**Minimum direct gap and effective electron mass for crystals of three elements**

For 7 crystals of three elements, the minimum direct gap and effective electron mass were calculated in VASP at the r2SCAN+rVV10 level and are listed in the table. The geometries used here were relaxed with r2SCAN+D3(BJ) in a separate step. Unlike the other columns, the mean atomic mass needs no calculation and follows from the formula.

```
crystal	minimum direct gap (eV)	electron mass (mₑ)	mean atomic mass (u)
Sn3Se5S (Cm)	1.058	0.338	87
SbSI (Pnma)	1.966	0.365	94
H2SO4 (P2_12_12_1)	7.093	0.545	14
ZnSnO2 (P2_1/m)	1.664	0.369	54
ScB6N7 (Fmm2)	2.853	0.685	15
SnSeS (Cm)	1.074	0.374	77
GaTlS2 (P-6m2)	0.714	0.147	85
```

ScB6N7 has the largest effective electron mass, at 0.685 mₑ. GaTlS2 has the smallest, at 0.147 mₑ. Crystals with a larger effective electron mass mostly have a larger minimum direct gap as well. An exception appears with SnSeS, whose effective electron mass of 0.374 mₑ exceeds that of SbSI (0.365 mₑ). Its minimum direct gap, 1.074 eV, is nevertheless smaller than that of SbSI, 1.966 eV.